In the following table, 10 crystals of space group P4/mmm are compared by their density of states near the Fermi level and volume per atom, as calculated with r2SCAN in VASP. The chemical formula fixes the mean atomic mass, so this quantity requires no calculation.

\begin{tabular}{lrrr}
\hline
crystal & DOS within 0.2 eV of the Fermi level (states/eV per atom) & volume per atom (Å³) & mean atomic mass (u) \\
\hline
CdPt & 0.257 & 17.1 & 153.75 \\
CuPt & 0.827 & 13.5 & 129.31 \\
TlPd5As & 0.155 & 16.6 & 115.91 \\
TaAlRu2 & 0.204 & 14.6 & 102.52 \\
Nb3Co2Cu & 0.944 & 14.2 & 76.69 \\
HfVN2 & 0.345 & 10.3 & 64.36 \\
HfAlC2 & 0.583 & 11.4 & 57.37 \\
Cr2FeRuN & 1.128 & 10.6 & 54.98 \\
LiZnH2 & 0.148 & 9.0 & 18.58 \\
LiCuH2 & 0.115 & 7.9 & 18.13 \\
\hline
\end{tabular}

Among these crystals, Cr2FeRuN shows the highest density of states near the Fermi level (1.128 states/eV per atom), while LiCuH2 shows the lowest (0.115 states/eV per atom). Knowing the density of states near the Fermi level of a crystal in this table gives little indication of its mean atomic mass.